Listed are 17 crystals of three elements with their mean nearest-neighbour distance and maximum zone-centre phonon frequency without LO shift, as calculated with PET-OMat-S in UPET 0.3.1.

```
crystal            mean nearest-neighbour distance (Å)  max. phonon at Γ, no LO shift (cm⁻¹)
TiSi4C5 (I-4m2)                                   1.91                                   865
TaNb2C3 (P2/m)                                    2.24                                   616
BeCd2Se3 (Cc)                                     2.40                                   451
W2MoSi6 (Immm)                                    2.61                                   447
CoNiSi2 (P4/mmm)                                  2.41                                   368
TiTa3Co8 (P-4m2)                                  2.49                                   359
Ca4Sb2O (I4/mmm)                                  2.70                                   324
GaMo4Te8 (F-43m)                                  2.65                                   269
Fe5Co4Ni (P4/mmm)                                 2.46                                   268
Na6AsN (P-6m2)                                    2.68                                   263
TiCoIr2 (P4mm)                                    2.53                                   254
Ga5SbAs4 (Cm)                                     2.51                                   249
Ga3In2Sb5 (R3m)                                   2.73                                   203
MnAlGa2 (Heusler)                                 2.78                                   180
LaMgAg2 (Heusler)                                 3.14                                   162
InPd2Sb (Pmma)                                    2.73                                   158
AgAu4Sb (P-6m2)                                   2.80                                   133
```

Maximum zone-centre phonon frequency without LO shift and mean nearest-neighbour distance tend to move in opposite directions, a higher maximum zone-centre phonon frequency without LO shift mostly going with a smaller mean nearest-neighbour distance. Although the maximum zone-centre phonon frequency without LO shift of Ca4Sb2O is higher than that of Ga5SbAs4 (324 cm⁻¹ against 249 cm⁻¹), its mean nearest-neighbour distance is larger (2.70 Å against 2.51 Å). Of the crystals listed, LaMgAg2 has the largest mean nearest-neighbour distance (3.14 Å) and TiSi4C5 the smallest mean nearest-neighbour distance (1.91 Å).